Point defects in crystals that contain cobalt and their computed outward shift of the neighbours, maximum shift of a host atom and defect formation energy

Using MACE with MACE-MPA-0, the outward shift of the neighbours, maximum shift of a host atom and defect formation energy were calculated for 12 point defects in crystals that contain cobalt, and the table below presents them side by side.

```
crystal   crystal structure                                                                 defect  mean outward shift of neighbours (Å)  max. shift of a host atom (Å)  defect formation energy (eV)
AlCoNiRu              F-43m                                    Ni-on-Co antisite, cell of 32 atoms                                 0.002                          0.018                        -0.282
FeCoNi                 P3m1                                    Co-on-Fe antisite, cell of 27 atoms                                -0.014                          0.020                        -0.125
CoPd3            Cu3Au type                                    Co-on-Pd antisite, cell of 32 atoms                                -0.046                          0.052                         0.135
Al7Co                 P-6m2                      Co-on-Al antisite (site 4 of 4), cell of 32 atoms                                -0.070                          0.157                         0.227
FeCo                   R-3m                                    Fe-on-Co antisite, cell of 32 atoms                                 0.017                          0.024                         0.249
CoPt                 P4/mmm                                    Pt-on-Co antisite, cell of 32 atoms                                 0.046                          0.054                         0.376
Al2Co             CdI2 type                                           Co vacancy, cell of 26 atoms                                -0.086                          0.097                         0.576
MnBe2Co             Heusler                                           Mn vacancy, cell of 31 atoms                                -0.187                          0.187                         1.241
CoNiB                  Fmmm  Ni vacancy, −2.4% biaxial strain in the (100) plane, cell of 23 atoms                                -0.045                          0.147                         1.242
Co3CuN                Pm-3m                                           Cu vacancy, cell of 34 atoms                                 0.005                          0.018                         1.248
CaCo2As2             I4/mmm                                           Ca vacancy, cell of 24 atoms                                 0.000                          0.044                         2.579
ZrCo2Si2             I4/mmm                                           Zr vacancy, cell of 24 atoms                                -0.001                          0.046                         4.149
```

Of all the crystals in the table, the Zr vacancy in ZrCo2Si2 has the highest defect formation energy, at 4.149 eV, whereas the Ni-on-Co antisite in AlCoNiRu has the lowest defect formation energy, at -0.282 eV. Knowing the maximum shift of a host atom of a crystal in this table tells us little about its defect formation energy, since the two are not related in any evident way.